Computed shear modulus and elastic constant C13 for crystals of four elements

These are calculated values, not measured ones: shear modulus and elastic constant C13 for 14 crystals of four elements, computed with PET-OMat-S using UPET 0.3.1.

| crystal | shear modulus (GPa) | C13 (GPa) |
|---|---|---|
| Zr2CrCN2 (P-3m1) | 154.2 | 140.87 |
| Nb4CrCN4 (R3m) | 118.5 | 191.40 |
| Ba2TiNbO6 (P4/mmm) | 95.4 | 96.81 |
| MnFe2CoNi8 (P4/mmm) | 91.8 | 123.73 |
| Ti2TaNbCo8 (P3m1) | 89.0 | 107.57 |
| Ce2Pt3Ru3B4 (P6/mmm) | 83.7 | 167.31 |
| LiFe3Co3Ge4 (R3m) | 69.5 | 68.05 |
| YZnFeO4 (R3m) | 56.7 | 109.28 |
| MnCr3GaSn (P4mm) | 55.0 | 132.10 |
| LaCeCo2Si2 (P4mm) | 51.0 | 48.08 |
| Li2MgMnPd4 (R-3m) | 34.6 | 56.07 |
| Ba2CeWS6 (P4/mmm) | 27.0 | 32.11 |
| CdW6PbSe6 (P-6) | 19.8 | 32.89 |
| Cd2Hg6Se3S5 (P3m1) | 16.0 | 31.11 |

There is a tendency for the elastic constant C13 to be higher where the shear modulus is higher. The trend breaks for Ba2TiNbO6 and MnCr3GaSn. Although Ba2TiNbO6 has the higher shear modulus of the two (95.4 GPa and 55.0 GPa), its elastic constant C13 is lower, at 96.81 GPa against 132.10 GPa. MnFe2CoNi8 and Ce2Pt3Ru3B4 are another exception: MnFe2CoNi8 has the higher shear modulus (91.8 GPa against 83.7 GPa), yet its elastic constant C13 is lower, at 123.73 GPa compared with 167.31 GPa for Ce2Pt3Ru3B4. Nb4CrCN4 has the highest elastic constant C13 in the table at 191.40 GPa, and Cd2Hg6Se3S5 the lowest elastic constant C13 at 31.11 GPa. Split the table into the 3 crystals that contain chromium and the others: the mean elastic constant C13 is 154.79 GPa for the first group and 79.36 GPa for the second.